Surface energy and mean nearest-neighbour distance of films with (010) faces that contain antimony

The table lists surface energy and mean nearest-neighbour distance for 11 films with (010) faces that contain antimony. All values were calculated with MACE-MPA-0 in MACE 0.3.16.

| crystal | crystal structure | film | surface energy (J/m²) | mean nearest-neighbour distance (Å) |
|---|---|---|---|---|
| FeSb2(010) | Pnnm | 9.7 Å | 0.880 | 2.5341 |
| Al2GaSb3(010) | Imm2 | 13.1 Å | 0.526 | 2.6663 |
| LaSbO4(010) | Pbcn | 12.9 Å | 1.087 | 2.0449 |
| AlGaInSb3(010) | Cm | 6.6 Å | 0.401 | 2.6971 |
| Ga3SbAs2(010) | Imm2 | 6.2 Å | 0.579 | 2.5006 |
| AlIn2Sb2P(010) | Imm2 | 11.0 Å | 0.473 | 2.6255 |
| Sb4Te3Se3(010) | C2/m | 4.1 Å | 0.134 | 2.6779 |
| AlGa3SbAs3(010) | Cm | 6.1 Å | 0.533 | 2.4790 |
| In3SbAsP(010) | Cm | 4.4 Å | 0.379 | 2.5910 |
| Al2Ga3Sb3As2(010) | Cm | 4.2 Å | 0.436 | 2.5123 |
| ZnSb(010) | Pbca | 11.7 Å | 0.330 | 2.6556 |

LaSbO4(010) has the highest surface energy in the table, 1.087 J/m². Sb4Te3Se3(010) has the lowest surface energy, 0.134 J/m². Mean nearest-neighbour distance and surface energy run in opposite directions, as a rule. A larger mean nearest-neighbour distance mostly comes with a lower surface energy. One exception is Al2GaSb3(010). Its mean nearest-neighbour distance is larger than that of In3SbAsP(010), 2.6663 Å against 2.5910 Å. Yet its surface energy is higher, 0.526 J/m² against 0.379 J/m². The mean nearest-neighbour distance of Al2GaSb3(010) is 2.6663 Å, that of Sb4Te3Se3(010) is 2.6779 Å, nearly the same. The surface energy is 0.526 J/m² for Al2GaSb3(010) but 0.134 J/m² for Sb4Te3Se3(010).